We calculated the maximum atomic spin moment and gap between filled and empty levels of 10 point defects in crystals that contain silicon with PBEsol+D3(BJ), using SIESTA. The results are collected in the table. All structures come from a preceding relaxation carried out with PBE.

| crystal | crystal structure | defect | max. spin moment of an atom (μB) | gap between filled and empty levels (eV) |
|---|---|---|---|---|
| Si3N4 | I-43d | C-doped, cell of 28 atoms | 0.49 | 0.75 |
| SiO2 | C2 | B-doped, cell of 24 atoms | 0.46 | 0.35 |
| Li4SiO4 | P-1 | N-doped, cell of 36 atoms | 0.65 | 0.30 |
| Ge2SiN4 | P2_1/m | C-doped, cell of 28 atoms | 0.71 | 0.29 |
| Si5GeN8 | Pm | C-doped, cell of 28 atoms | 0.67 | 0.23 |
| Mg2SiGeN4 | Pc | Bi-doped, cell of 32 atoms | 0.28 | 0.09 |
| Mg4Si3SnN8 | C2 | Ga-doped, cell of 32 atoms | 0.12 | 0.00 |
| Mg2SiSnN4 | C2 | Bi-doped, cell of 32 atoms | 0.25 | 0.00 |
| Si2SnO6 | C2 | Al-doped, cell of 36 atoms | 0.15 | 0.00 |
| Al2Ga2SiO8 | Cm | Zn-doped, cell of 26 atoms | 0.20 | 0.00 |

If we separate the 3 crystals that contain tin from the rest, their mean gap between filled and empty levels is 0.00 eV, against 0.29 eV for the rest. If one sorts the crystals by maximum atomic spin moment, the gap between filled and empty levels mostly increases along with it: a larger maximum atomic spin moment tends to come with a larger gap between filled and empty levels. Compare C-doped Ge2SiN4 with C-doped Si3N4. The maximum atomic spin moment of C-doped Ge2SiN4 is larger (0.71 μB against 0.49 μB), while its gap between filled and empty levels is smaller (0.29 eV against 0.75 eV), contrary to the tendency.